For 13 crystals of two elements, we calculated the density of states near the Fermi level, density and volume per atom with WC, using GPAW, and collect the results in the following table. The mean atomic mass in the table is not a result of the calculations. It follows directly from the chemical formula.

```
crystal    structure  DOS within 0.2 eV of the Fermi level (states/eV per atom)  mean atomic mass (u)  density (g/cm³)  volume per atom (Å³)
InN        rock salt                                                       0.02                 64.41            8.527                12.544
TiC         P6_3/mmc                                                       0.12                 29.94            4.197                11.844
Al5W             R32                                                       0.26                 53.12            5.785                15.249
ZrAs        P6_3/mmc                                                       0.31                 83.07            6.921                19.932
SiC             P3m1                                                       0.32                 20.05            3.169                10.504
TaC      zinc blende                                                       0.36                 96.48           11.604                13.807
Al2Pt         P4/mmm                                                       0.42                 83.01            7.868                17.520
LiMg       CsCl type                                                       0.42                 15.62            1.286                20.174
Na3Hg          Fm-3m                                                       0.42                 67.39            4.036                27.728
Na3Cd          Fm-3m                                                       0.45                 45.34            2.619                28.750
LaMg3          Fm-3m                                                       0.52                 52.96            3.422                25.693
Ti3Au          Pm-3n                                                       0.97                 85.14            8.773                16.115
Ta3Sn     Cu3Au type                                                       0.97                165.39           14.981                18.333
```

Looking down the table, one sees that the mean atomic mass mostly follows the density: crystals with a higher density usually have a higher mean atomic mass. The trend does not hold for InN and ZrAs. Although InN has the higher density of the two (8.527 g/cm³ against 6.921 g/cm³), its mean atomic mass is lower than that of ZrAs (64.41 u against 83.07 u). Its heavier atoms would make ZrAs denser, but its volume per atom of 19.932 Å³, against 12.544 Å³ for InN, more than offsets this. Density is mean atomic mass divided by volume per atom, which explains the result completely. Here, too, the tendency does not hold for TiC compared with LaMg3. With 4.197 g/cm³, TiC has the higher density of the two (against 3.422 g/cm³ for LaMg3), but its mean atomic mass, 29.94 u, is lower than that of LaMg3, 52.96 u. The lower density of LaMg3 comes from the room its atoms take up: the volume per atom is 25.693 Å³, while that of TiC is 11.844 Å³. As density is mean atomic mass over volume per atom, this outweighs the heavier atoms of LaMg3.